Computed volume per atom and maximum zone-centre phonon frequency without LO shift for crystals of space group P-3m1 that contain germanium

This table covers 16 crystals of space group P-3m1 that contain germanium. The volume per atom and maximum zone-centre phonon frequency without LO shift shown for each were computed with PET-OMAD-S, and the runs were done in UPET.

| crystal | volume per atom (Å³) | max. phonon at Γ, no LO shift (cm⁻¹) |
|---|---|---|
| Si5Ge | 20.404 | 490.3 |
| Ta3SiGe2 | 17.261 | 404.5 |
| SiGe2 | 21.734 | 393.1 |
| Cs2PtGe2 | 43.826 | 391.7 |
| SiGe3 | 21.967 | 387.5 |
| SiGe5 | 22.223 | 382.8 |
| Ge3Sn | 25.645 | 264.5 |
| Ge2Sn | 26.635 | 253.3 |
| ZnPtGe2 | 17.643 | 248.4 |
| Ge6SeS5 | 19.427 | 242.4 |
| Ge3SeS2 | 19.820 | 238.7 |
| GeSn2S3 | 22.006 | 223.6 |
| Pt2Ge3 | 17.494 | 191.7 |
| GePb2Se3 | 25.979 | 155.5 |
| Au2Ge2Te5 | 24.748 | 155.0 |
| GeSn2Te2Se | 27.599 | 149.8 |

Knowing the maximum zone-centre phonon frequency without LO shift of a crystal here tells you little about its volume per atom. For SiGe2 and Cs2PtGe2, the maximum zone-centre phonon frequency without LO shift hardly differs (393.1 cm⁻¹ against 391.7 cm⁻¹), whereas the volume per atom does (21.734 Å³ against 43.826 Å³). In this table, Cs2PtGe2 has the largest volume per atom, at 43.826 Å³, and Ta3SiGe2 the smallest, at 17.261 Å³.